### Point defects in crystals that contain tin and their distance to the site's neighbours, change in volume per atom, maximum gap near the Fermi level and substitution energy

We have now calculated the distance to the site's neighbours, change in volume per atom, maximum gap near the Fermi level and substitution energy for 9 point defects in crystals that contain tin, using r2SCAN+D3(BJ) in the unnamed plane-wave code, and the results are collected in the table.

```
crystal      crystal structure                      defect  mean distance to neighbours (Å)  change in volume (%)  max. gap near the Fermi level (eV)  substitution energy (eV)
MgSnO2                      Pm  Ga-doped, cell of 24 atoms                           1.9282                  −2.7                               1.907                       3.5
CdSn2O3                   C2/m   F-doped, cell of 36 atoms                           2.4268                   1.2                               1.360                       0.1
HfSnSe2S2                 P3m1   I-doped, cell of 24 atoms                           2.9564                   2.9                               0.891                       1.1
SnSe2                CdI2 type  Ir-doped, cell of 27 atoms                           2.5004                  −3.9                               0.812                       0.2
Cd3Cu2Sn3O8                 C2  Al-doped, cell of 32 atoms                           1.8127                  −0.8                               0.801                      −2.2
Hf2SnSe3S3                P3m1  In-doped, cell of 36 atoms                           2.6181                  −0.9                               0.755                       0.5
SnS2                    P6_3mc  Cu-doped, cell of 24 atoms                           2.4190                  −2.9                               0.559                       2.9
ZnSnP2                   P-4m2  Ge-doped, cell of 32 atoms                           2.4964                   0.7                               0.546                       1.4
SnSeS                     P3m1   P-doped, cell of 36 atoms                           2.5833                  −0.7                               0.225                       2.2
```

The substitution energy ranges from −2.2 eV for Al-doped Cd3Cu2Sn3O8 up to 3.5 eV for Ga-doped MgSnO2. As far as this table goes, the change in volume per atom and the substitution energy look unrelated. Defects are taken as neutral throughout, and atoms are exchanged with the pure elements when computing their energies.